### Crystals of space group P-4m2: mean nearest-neighbour distance and density

The mean nearest-neighbour distance and density given here for 13 crystals of space group P-4m2 are results of PET-MAD-S 1.6 calculations carried out with UPET.

```
crystal,mean nearest-neighbour distance (Å),density (g/cm³)
Ba2Hf2N3F3,2.279,7.83
HfTaC2,2.107,10.72
CdHgS2,2.553,6.07
TiSiGe2,2.444,3.96
RbBaInP2,3.084,3.24
ZrTeO,2.383,5.30
ZnCdO2,2.032,6.30
W7Mo,2.597,17.79
HfNbO4,2.051,8.62
NbW7,2.615,17.44
AlBSb2,2.426,4.97
ZnGeAs2,2.438,5.28
CdHg3Te4,2.843,7.17
```

The largest mean nearest-neighbour distance in the table is found for RbBaInP2 (3.084 Å), the smallest for ZnCdO2 (2.032 Å). No systematic connection between the density and the mean nearest-neighbour distance can be made out from the values listed.